For 7 crystals with the cubic perovskite structure, the density and lattice parameter a given below were calculated at the PET-OMat-S level using UPET. The mean atomic mass requires no calculation beyond the formula and is given for reference.

\begin{tabular}{lrrr}
\hline
crystal & mean atomic mass (u) & density (g/cm³) & a (Å) \\
\hline
RbTaO3 & 62.88 & 7.8 & 4.0671 \\
AgSbO3 & 55.53 & 7.3 & 3.9903 \\
CdTiO3 & 41.65 & 5.9 & 3.8883 \\
ZrGeO3 & 42.37 & 5.0 & 4.1329 \\
MgZrO3 & 32.71 & 3.9 & 4.1059 \\
NaGeI3 & 95.26 & 3.8 & 5.9265 \\
CsCaBr3 & 82.54 & 3.6 & 5.7715 \\
\hline
\end{tabular}

As a rule, though not without exception, the crystals with a higher density show a smaller lattice parameter a. The tendency does not hold for RbTaO3 compared with CdTiO3. Although the density of RbTaO3 is higher, 7.8 g/cm³ as opposed to 5.9 g/cm³, its lattice parameter a of 4.0671 Å is larger than the 3.8883 Å of CdTiO3. Of all entries, the lattice parameter a is largest for NaGeI3, at 5.9265 Å, and smallest for CdTiO3, at 3.8883 Å.